For 11 crystals that contain phosphorus, the mean nearest-neighbour distance and formation energy were calculated with vdW-DF-cx, using VASP, and are given in the following table.

```
crystal              mean nearest-neighbour distance (Å)  formation energy (eV/atom)
Hg2PbP2 (P-4m2)                                     2.80                       0.287
Cd2PbP2 (P-4m2)                                     2.79                       0.143
Mg2PbP2 (P-4m2)                                     2.71                      -0.279
Li2PbBiP (P4mm)                                     2.69                      -0.149
Zn2PbP2 (P-4m2)                                     2.60                       0.092
In5As3P2 (C2)                                       2.58                      -0.163
AlGaInSb2P (C222_1)                                 2.56                      -0.149
MoP (WC type)                                       2.45                      -0.716
AlGaTlP3 (P3m1)                                     2.40                      -0.202
AlGaInP3 (P3m1)                                     2.39                      -0.369
AlGaBP3 (P3m1)                                      2.17                      -0.257
```

A higher formation energy goes, as a rule, with a larger mean nearest-neighbour distance. An exception is AlGaInSb2P compared with Mg2PbP2. Although AlGaInSb2P has the higher formation energy, -0.149 eV/atom against -0.279 eV/atom, its mean nearest-neighbour distance of 2.56 Å is smaller than the 2.71 Å of Mg2PbP2. Likewise, AlGaBP3 has a higher formation energy than MoP, at -0.257 eV/atom compared with -0.716 eV/atom, but the mean nearest-neighbour distance of AlGaBP3 (2.17 Å) is smaller than that of MoP (2.45 Å). Descending the group in the series Zn2PbP2 2.60 Å, Cd2PbP2 2.79 Å, Hg2PbP2 2.80 Å, the mean nearest-neighbour distance grows from each member to the next. The mean nearest-neighbour distance ranges from 2.17 Å for AlGaBP3 to 2.80 Å for Hg2PbP2.